Crystals that contain gallium compared by density, mean nearest-neighbour distance and minimum direct gap

Here we compare 10 crystals that contain gallium by their density, mean nearest-neighbour distance and minimum direct gap. The values are not measured but calculated, with LDA in CP2K. Volumes calculated with LDA tend to be slightly smaller than measured ones, which makes the densities slightly too high.

```
crystal             density (g/cm³)  mean nearest-neighbour distance (Å)  minimum direct gap (eV)
Al5GaP6 (P3m1)                  2.7                                 2.35                     2.12
AlGa2SbP2 (Imm2)                4.3                                 2.41                     0.71
Al3Ga2BN6 (P3m1)                4.5                                 1.80                     3.25
MgAlGaO4 (Imma)                 4.5                                 1.93                     3.91
Ga2SeS (P3m1)                   4.7                                 2.38                     1.06
AlGa2In3Se3S3 (Cm)              4.8                                 2.46                     0.63
AlGaInAs3 (P3m1)                5.0                                 2.46                     0.16
Y2Sc5GaN8 (C222)                5.2                                 2.22                     0.17
ZnAlGaO4 (R3m)                  5.3                                 1.91                     1.96
Y2Ga5N7 (R-3m)                  7.0                                 2.17                     1.04
```

By and large, the mean nearest-neighbour distance falls as the minimum direct gap rises in this table, so that a larger minimum direct gap usually means a smaller mean nearest-neighbour distance. The tendency has exceptions. One is Al5GaP6, which has a larger minimum direct gap than Y2Ga5N7 (2.12 eV against 1.04 eV) but a mean nearest-neighbour distance of 2.35 Å, larger than the 2.17 Å of Y2Ga5N7.